**Computed net spin moments per atom for crystals of three elements**

For 11 crystals of three elements, the net spin moments per atom given in the table were obtained from PBE calculations performed with FLEUR MaX-R8.1. The geometries were taken from earlier relaxations performed with PBEsol. The mean atomic mass given in the table follows from the composition alone and does not depend on the calculations.

| crystal | net moment per atom (μB) | mean atomic mass (u) |
|---|---|---|
| MnGa2Fe (P4/mmm) | 1.055 | 63 |
| Fe4CoPd (Pm) | 2.062 | 65 |
| FeCoNi2 (Pmm2) | 1.381 | 58 |
| CaCoO2 (P4/mmm) | 0.412 | 33 |
| CoNiPt2 (Cmmm) | 0.000 | 127 |
| ScCrH2 (Pmmm) | 0.535 | 25 |
| Fe2PtOs (P4/mmm) | 0.000 | 124 |
| CoNi2Cu (P3m1) | 0.692 | 60 |
| Co2NiCu (P2/m) | 0.937 | 60 |
| FeNiRu2 (C2/m) | 0.530 | 79 |
| MnCrO4 (Cmmm) | 0.159 | 28 |

In this set of crystals, knowing the net spin moment per atom gives little indication of the mean atomic mass. With net spin moments per atom of 0.535 μB and 0.530 μB, ScCrH2 and FeNiRu2 are nearly alike in this respect, whereas their mean atomic masses, 25 u and 79 u, are clearly not.